### Distance to the site's neighbours and change in volume per atom for a set of point defects in crystals that contain gallium

For 10 point defects in crystals that contain gallium, the distance to the site's neighbours and change in volume per atom were calculated with PBE, using VASP, and the results are collected in the following table.

| crystal | crystal structure | defect | mean distance to neighbours (Å) | change in volume (%) |
|---|---|---|---|---|
| Al3Ga3SbAs5 | P3m1 | 11.1% Ge | 2.6072 | 0.61 |
| BaGaCuP2 | I-4m2 | Cd-doped, cell of 25 atoms | 2.6289 | 1.87 |
| Ga3SbP2 | P3m1 | S-doped, cell of 36 atoms | 2.5468 | 0.74 |
| Ga2In3As5 | I-4m2 | 20% Te | 2.9446 | 8.79 |
| Al2Ga2P3N | C2 | O-doped, cell of 32 atoms | 2.1176 | 1.15 |
| Ga2AsN | P3m1 | 11.1% C | 2.0698 | −0.48 |
| GaP | wurtzite | Si-doped, +0.75% biaxial strain in the (0001) plane, cell of 36 atoms | 2.3050 | −0.80 |
| Al2Ga3As5 | R3m | 6.67% Sn | 2.6042 | 1.59 |
| AlGa2In3N6 | P3m1 | O-doped, cell of 48 atoms | 2.1445 | 0.36 |
| AlGa2InSb4 | Pm | 25% Te | 2.8529 | 4.64 |

The table shows a broad tendency for the change in volume per atom to follow the distance to the site's neighbours: where the distance to the site's neighbours is larger, the change in volume per atom is usually larger too. Al3Ga3SbAs5 with 11.1% Ge departs from this trend. Its distance to the site's neighbours is larger than that of O-doped Al2Ga2P3N (2.6072 Å against 2.1176 Å), yet its change in volume per atom is smaller (0.61 % against 1.15 %). The change in volume per atom is largest for Ga2In3As5 with 20% Te, at 8.79 %, and smallest for Si-doped GaP, at −0.80 %. Separating out the 3 crystals that contain indium gives a mean change in volume per atom of 4.60 % for this group and 0.67 % for the others.